### Crystals of space group Fm-3m that contain aluminium: mean nearest-neighbour distance, transverse speed of sound and elastic constant C44

Set: 12 crystals of space group Fm-3m that contain aluminium. Quantities: mean nearest-neighbour distance, transverse speed of sound and elastic constant C44. Source: PET-OMat-S calculations in UPET.

| crystal | mean nearest-neighbour distance (Å) | transverse speed of sound (km/s) | C44 (GPa) |
|---|---|---|---|
| Cs2AlAgBr6 | 2.85 | 1.14 | 10.2 |
| Rb2KAlF6 | 2.17 | 2.36 | 14.0 |
| Al7Ag | 2.86 | 2.40 | 22.4 |
| Al7Pt | 2.81 | 2.55 | 23.9 |
| AlAg7 | 2.91 | 1.65 | 39.0 |
| AlPd7 | 2.77 | 1.98 | 68.8 |
| LaAl2FeO6 | 2.03 | 3.95 | 92.5 |
| Al2SnPbO6 | 2.05 | 3.26 | 94.1 |
| Mn3Al | 2.49 | 3.54 | 114.3 |
| La2AlFeO6 | 2.06 | 4.04 | 117.1 |
| Nd2AlFeO6 | 2.04 | 4.02 | 119.9 |
| Ba2TaAlO6 | 2.17 | 3.49 | 123.8 |

The transverse speed of sound is highest for La2AlFeO6 and lowest for Cs2AlAgBr6. The two values are 4.04 km/s and 1.14 km/s. In most cases, where the elastic constant C44 is higher, the transverse speed of sound is higher. Compare AlAg7 and Rb2KAlF6. AlAg7 has the higher elastic constant C44, 39.0 GPa against 14.0 GPa. Its transverse speed of sound, 1.65 km/s, is still lower than the 2.36 km/s of Rb2KAlF6. Likewise, AlPd7 does not follow the tendency when set against Al7Ag. Its elastic constant C44 is 68.8 GPa, while Al7Ag has 22.4 GPa. So AlPd7 has the higher elastic constant C44. Its transverse speed of sound of 1.98 km/s is still lower than the 2.40 km/s of Al7Ag. The 5 crystals that contain oxygen have a mean transverse speed of sound of 3.75 km/s. The rest average 2.23 km/s.

Whether each crystal can be made is not known from these calculations. Some are paper structures only.